**Computed band gap and mean nearest-neighbour distance of films with (11-20) faces**

For 9 films with (11-20) faces we calculated the band gap and mean nearest-neighbour distance with r2SCAN in the unnamed code, and the results are gathered in the table below.

| crystal | crystal structure | film | band gap (eV) | mean nearest-neighbour distance (Å) |
|---|---|---|---|---|
| Al2In3As5(11-20) | R3m | 4.2 Å | 2.039 | 2.4911 |
| Al3Ag(11-20) | P-6m2 | 7.2 Å | 0.000 | 2.6992 |
| InCdSbS(11-20) | R3m | 11.0 Å | 1.183 | 2.5941 |
| Ga3InSb2As2(11-20) | P3m1 | 8.6 Å | 1.291 | 2.5180 |
| AlP(11-20) | wurtzite | 9.7 Å | 2.294 | 2.3337 |
| MgZnO2(11-20) | R-3m | 4.5 Å | 0.463 | 2.0451 |
| Ti2CN(11-20) | R-3m | 9.0 Å | 0.000 | 2.0488 |
| ScAlGaN3(11-20) | P3m1 | 4.8 Å | 1.729 | 1.8805 |
| NbS(11-20) | NiAs type | 4.9 Å | 0.000 | 2.4333 |

Of all the crystals in the table, Al3Ag(11-20) has the largest mean nearest-neighbour distance at 2.6992 Å, while ScAlGaN3(11-20) has the smallest at 1.8805 Å. The band gap does not follow the mean nearest-neighbour distance in any recognisable pattern across this set.